## Calculated minimum direct gaps of crystals that contain titanium

Calculated minimum direct gaps are tabulated for 16 crystals that contain titanium. Calculations were done with PBEsol in Quantum ESPRESSO. The mean atomic mass is not a calculated result. It follows from the formula.

```
crystal,structure,mean atomic mass (u),minimum direct gap (eV)
TiGeO4,Imm2,30.7,3.6
TiZnO3,R3c,32.2,2.9
TiSi3O8,P-43m,21.7,2.8
Ca2TiSnO6,P4mm,34.3,2.7
Ti4Pb2O9F2,C2/m,46.3,2.6
SrCa2Ti3O9,Amm2,30.4,2.3
Cs2TiCl6,Fm-3m,58.5,2.3
BaSrTiSnO6,P4mm,48.8,2.2
NaLaTi2O6,Amm2,35.4,2.2
Ti2SnPb3O9,Pmm2,65.3,2.0
Ba3ZrTi2O9,P4/mmm,49.5,2.0
TiPb2O4,I4/mmm,75.2,1.4
KHfTiBiO6,F-43m,57.0,1.3
TiSnN2,Ima2,48.6,1.1
TiRuO3,R3c,39.4,0.3
BaTiTe3,P3m1,113.6,0.3
```

The mean minimum direct gap is 2.2 eV for the 13 crystals that contain oxygen and 1.2 eV for all others. Where the minimum direct gap is larger, the mean atomic mass is usually lower. Against this trend, the mean atomic mass of Cs2TiCl6 (58.5 u) is higher than that of TiRuO3 (39.4 u), even though the minimum direct gap of Cs2TiCl6 (2.3 eV) is larger than that of TiRuO3 (0.3 eV).

Whether each of these crystals can be made is not shown by such calculations, and some are known only on paper.